### Density and volume per atom computed for crystals that contain iridium

For 6 crystals that contain iridium, density and volume per atom were calculated with PBE+D3(BJ) using the unnamed code and are tabulated below.

| crystal | density (g/cm³) | volume per atom (Å³) |
|---|---|---|
| NiPdIrWMo (Cm) | 14.8 | 14.27 |
| NiPdIrWMo (P3m1) | 14.9 | 14.22 |
| AlIr (CsCl type) | 13.7 | 13.30 |
| CaIrN2 (R-3m) | 9.5 | 11.39 |
| IrO2 (P4_2/mnm) | 11.6 | 10.72 |
| IrO2 (rutile) | 11.6 | 10.72 |

Density and volume per atom tend to rise together. Compared with CaIrN2, IrO2 (P4_2/mnm) has the higher density (11.6 g/cm³ against 9.5 g/cm³), yet its volume per atom of 10.72 Å³ is smaller than the 11.39 Å³ of CaIrN2. Density is the mean atomic mass divided by the volume per atom. With mass in u and volume in Å³, the quotient times 1.6605 gives g/cm³.